On the band gap and formation energy of crystals that contain bromine

The table below lists the band gap and formation energy of 14 crystals that contain bromine, as calculated with PBE in GPAW 26.7.0.

| crystal | structure | band gap (eV) | formation energy (eV/atom) |
|---|---|---|---|
| Zn3Ge3P4Br4 | Imm2 | 0.00 | -0.1333 |
| PdPBr | P2_12_12_1 | 0.15 | -0.1790 |
| Cs2Sn2I3Br3 | Pmmm | 0.40 | -1.1893 |
| RbAuBr3 | C2/m | 0.70 | -0.9535 |
| TiBrCl | P4/nmm | 0.87 | -1.0457 |
| CsKBa4As2Br4 | Imm2 | 1.07 | -1.6342 |
| Cs2PdBr4 | P4/mmm | 1.40 | -1.3195 |
| CsGeI2Br | C2 | 1.50 | -0.9990 |
| CdBiS2Br | C2/m | 1.71 | -0.6058 |
| Rb2SeBr6 | Fm-3m | 1.76 | -1.0330 |
| PBrF4 | P4/nmm | 2.26 | -1.8659 |
| LaYBr6 | P-6 | 3.04 | -2.0326 |
| KLaBr3Cl | R3m | 3.38 | -2.0906 |
| KLaBr2Cl2 | R3m | 3.62 | -2.1566 |

- No crystal in the table exceeded Zn3Ge3P4Br4 in formation energy (-0.1333 eV/atom), and none fell below KLaBr2Cl2 (-2.1566 eV/atom).
- On the whole, where the band gap was larger, the formation energy was lower.
- One exception was CdBiS2Br, whose band gap of 1.71 eV was larger than the 0.40 eV of Cs2Sn2I3Br3, while its formation energy, -0.6058 eV/atom, was higher than that of Cs2Sn2I3Br3, -1.1893 eV/atom.
- The 3 crystals that contain lanthanum had a mean formation energy of -2.0933 eV/atom, compared with -0.9962 eV/atom for the others.